Computed values of formation energy, net spin moment per atom, density of states near the Fermi level and degree of spin polarisation near the Fermi level: crystals that contain manganese

This table contains calculated formation energy, net spin moment per atom, density of states near the Fermi level and degree of spin polarisation near the Fermi level for 12 crystals that contain manganese. Method: PBE. Program: GPAW 26.7.0.

| crystal | structure | formation energy (eV/atom) | net moment per atom (μB) | DOS within 0.2 eV of the Fermi level (states/eV per atom) | degree of spin polarisation (%) |
|---|---|---|---|---|---|
| Mn6GePb | P4/mmm | 0.242 | 1.739 | 1.0 | 23 |
| Mn2ZnCu | P4/mmm | 0.162 | 1.680 | 0.9 | 60 |
| Mn2CoSn | F-43m | 0.144 | 1.827 | 1.4 | 56 |
| MnCo4Ni3 | P-4m2 | 0.006 | 1.442 | 1.1 | 42 |
| Mn2AlSb | P2_1 | -0.007 | 1.040 | 0.5 | 45 |
| Mn2CoAuSb2 | R3m | -0.031 | 1.337 | 0.3 | 78 |
| Mn3ZnC | Pm-3m | -0.034 | 1.383 | 0.6 | 37 |
| Mn2FeGe | Ama2 | -0.072 | 1.228 | 0.8 | 13 |
| MnMoGe2 | P2_1 | -0.105 | 0.620 | 0.6 | 1 |
| Mn2AsP | P-6m2 | -0.327 | 1.221 | 0.7 | 28 |
| MnNiRhSi | F-43m | -0.393 | 1.030 | 0.8 | 33 |
| CsLuMn2O6 | P-6m2 | -1.649 | 0.593 | 0.1 | 19 |

The largest net spin moment per atom in the table belongs to Mn2CoSn (1.827 μB), the smallest net spin moment per atom to CsLuMn2O6 (0.593 μB). Crystals with a larger net spin moment per atom tend to have a higher formation energy.

An exception is Mn3ZnC: its net spin moment per atom is larger than that of Mn2AlSb (1.383 μB against 1.040 μB), but its formation energy is lower (-0.034 eV/atom against -0.007 eV/atom). Averaged over the 3 crystals that contain cobalt, the net spin moment per atom is 1.535 μB. Over the others it is 1.170 μB.